We calculated the defect formation energy and outward shift of the neighbours of 16 aluminium vacancies. The method was r2SCAN, and the program was VASP 6.6.1.

| crystal | crystal structure | defect | defect formation energy (eV) | mean outward shift of neighbours (Å) |
|---|---|---|---|---|
| TaNb3Al4O16 | Immm | Al vacancy (site 2 of 2), cell of 23 atoms | 13.09 | 0.22 |
| Al2InN3 | P3m1 | Al vacancy (site 4 of 4), cell of 47 atoms | 8.28 | 0.24 |
| Sc3Al2InN6 | C2 | Al vacancy (site 2 of 2), cell of 35 atoms | 8.14 | 0.17 |
| Al6P5N | P31m | Al vacancy (site 1 of 3), cell of 35 atoms | 5.50 | 0.37 |
| Al3GaP4 | Amm2 | Al vacancy (site 2 of 2), cell of 31 atoms | 5.44 | 0.01 |
| Al2AsP | R3m | Al vacancy (next to 1 As and 3 P), cell of 27 atoms | 5.21 | 0.06 |
| Al4As3P | R3m | Al vacancy (site 1 of 4), cell of 31 atoms | 5.06 | 0.07 |
| GaAlAs2 | Cm | Al vacancy (site 1 of 3), cell of 35 atoms | 4.33 | −0.11 |
| Nb6AlIn | Pm-3 | Al vacancy, cell of 31 atoms | 4.28 | 0.06 |
| Ti3Al | P6_3/mmc | Al vacancy, cell of 23 atoms | 4.18 | 0.02 |
| TiNbAl6 | C2/m | Al vacancy (next to 8 Al, 1 Nb and 3 Ti), cell of 23 atoms | 2.91 | −0.03 |
| TiAl3 | I4/mmm | Al vacancy (site 2 of 2), cell of 35 atoms | 2.78 | −0.02 |
| Al4CuRu | R-3m | Al vacancy (4-fold site), cell of 23 atoms | 2.58 | −0.05 |
| Ti2NbAl9 | C2/m | Al vacancy (site 4 of 4), cell of 23 atoms | 2.58 | −0.01 |
| YAlPd | P-62m | Al vacancy, cell of 26 atoms | 1.88 | 0.03 |
| Al8Te4SeS3 | – | Al vacancy (site 3 of 4), sheet, cell of 31 atoms | 1.42 | −0.24 |

The table shows a trend. When the defect formation energy is higher, the outward shift of the neighbours is mostly larger too. Among the departures from this tendency is the Al vacancy in GaAlAs2. Its defect formation energy of 4.33 eV exceeds the 1.88 eV of the Al vacancy in YAlPd, whereas its outward shift of the neighbours (−0.11 Å) is smaller than the 0.03 Å found for the Al vacancy in YAlPd. The Al vacancy in Al3GaP4 and the Al vacancy in Nb6AlIn also break the trend. The defect formation energy of the Al vacancy in Al3GaP4 is higher, at 5.44 eV against 4.28 eV. But the outward shift of the neighbours of the Al vacancy in Al3GaP4 is smaller, at 0.01 Å against 0.06 Å. All defects here carry no charge. The energies assume that atoms are exchanged with the pure elements.